## Crystals with the Heusler structure: density and lattice parameter a

For 13 crystals with the Heusler structure, the density and lattice parameter a were calculated with SevenNet-0, using SevenNet. The results are given in the following table. The column for the mean atomic mass was determined by the formula of each compound, not by the calculations.

```
crystal  mean atomic mass (u)  density (g/cm³)  a (Å)
LiNi2Si                  38.1            5.968  5.536
VCo2Si                   49.2            7.165  5.673
VCo2Ge                   60.4            8.309  5.779
LiMnPd2                  68.7            7.909  6.133
TiNi2Sb                  71.8            8.329  6.117
Mn2AlW                   80.2           10.342  5.906
ZrNi2Sb                  82.6            8.704  6.317
Co2ReSi                  83.0           11.750  5.726
MnRh2Ge                  83.3            9.813  6.088
LiY2Pt                   95.0            7.165  7.061
LuInCu2                 104.2            9.822  6.557
HfNi2Sb                 104.4           11.223  6.276
MnGaPt2                 128.7           14.159  6.228
```

The highest density in the table was found for MnGaPt2 (14.159 g/cm³), the lowest for LiNi2Si (5.968 g/cm³). On the whole, the mean atomic mass increased with the density, so that crystals with a higher density mostly had a higher mean atomic mass. A comparison of Mn2AlW and LiY2Pt gave a contrary result: Mn2AlW had a higher density (10.342 g/cm³, against 7.165 g/cm³ for LiY2Pt), but its mean atomic mass was lower (80.2 u, against 95.0 u). The heavier atoms of LiY2Pt were outweighed by the space they occupied, 22.0 Å³ per atom against 12.9 Å³ for Mn2AlW, and this made LiY2Pt the less dense crystal. Another exception involved Co2ReSi and LuInCu2. Although Co2ReSi had the higher density, at 11.750 g/cm³ against 9.822 g/cm³ for LuInCu2, its mean atomic mass of 83.0 u was lower than the 104.2 u found for LuInCu2. Although its atoms were heavier, LuInCu2 was the less dense of the two because they took up more room, with a volume per atom of 17.6 Å³ against 11.7 Å³ for Co2ReSi. The density increased steadily down the group in the series TiNi2Sb 8.329 g/cm³, ZrNi2Sb 8.704 g/cm³, HfNi2Sb 11.223 g/cm³.